The table lists the formation energy, density and volume per atom of 9 crystals of space group Ama2, calculated with PET-OMat-S in UPET 0.3.1.

```
crystal      formation energy (eV/atom)  density (g/cm³)  volume per atom (Å³)
CuAgHgGeS4                       -0.169              5.3                 22.43
LiGa2CuS4                        -0.754              3.6                 19.62
In2HgTe4                         -0.295              5.9                 37.60
MnZnW                             0.164             12.6                 13.39
In2CuAgSe4                       -0.393              5.5                 27.25
CuAgHgGeTe4                      -0.083              6.3                 31.58
TaMnZn                           -0.046             11.9                 14.07
Fe2NiSn                          -0.016              8.8                 13.67
CuAgHgGeSe4                      -0.164              6.1                 26.01
```

A higher formation energy mostly goes with a higher density in these crystals. The trend does not hold for CuAgHgGeS4 relative to In2HgTe4: formation energy -0.169 eV/atom against -0.295 eV/atom, density 5.3 g/cm³ against 5.9 g/cm³. The crystal with the higher formation energy thus has the lower density.